Listed below are 11 crystals of space group Cmm2 with their volume per atom, density and formation energy. These are calculated values, obtained with PBEsol in VASP 6.6.1.

```
crystal       volume per atom (Å³)  density (g/cm³)  formation energy (eV/atom)
Si7Sn                        22.82             2.87                      0.1578
Cu8Te3SeS4                   17.40             6.55                      0.1180
Sc3Al3Ga2As8                 24.68             4.01                     -0.4942
Ta2WMoSi8                    13.87             8.64                     -0.5121
V2WMoSi8                     12.96             6.47                     -0.5301
Nb2WMoSi8                    13.89             6.88                     -0.5446
Zr2HfTa5Si4                  16.71            11.41                     -0.6727
TiVW2S8                      18.02             5.55                     -0.7477
Ti2TaVS8                     18.68             4.33                     -1.0602
Ir2RuWO8                     10.78            10.24                     -1.2448
WMoO6                        13.96             5.59                     -2.1136
```

The volume per atom and the density tend to move in opposite directions: crystals with a larger volume per atom mostly show a lower density. An exception can be seen in Zr2HfTa5Si4, whose volume per atom (16.71 Å³) is larger than that of V2WMoSi8 (12.96 Å³), while its density (11.41 g/cm³) is higher than that of V2WMoSi8 (6.47 g/cm³). Zr2HfTa5Si4 is denser than V2WMoSi8 even though it has the larger volume per atom. The reason is that its atoms are heavier on average, 115 u against 51 u, and density is the mean atomic mass divided by the volume per atom. A further exception concerns Cu8Te3SeS4 and WMoO6: Cu8Te3SeS4 has the larger volume per atom of the two (17.40 Å³ against 13.96 Å³), yet its density is higher than that of WMoO6 (6.55 g/cm³ against 5.59 g/cm³). Density is the mean atomic mass over the volume per atom. For Cu8Te3SeS4 the volume per atom is the larger, but so is the mean atomic mass, 69 u against 47 u for WMoO6, and the mass wins. That is why Cu8Te3SeS4 is the denser crystal. The largest volume per atom belongs to Sc3Al3Ga2As8 (24.68 Å³), and the smallest volume per atom to Ir2RuWO8 (10.78 Å³). Down the group, the volume per atom does not change monotonically, as the series V2WMoSi8 12.96 Å³, Nb2WMoSi8 13.89 Å³, Ta2WMoSi8 13.87 Å³ shows.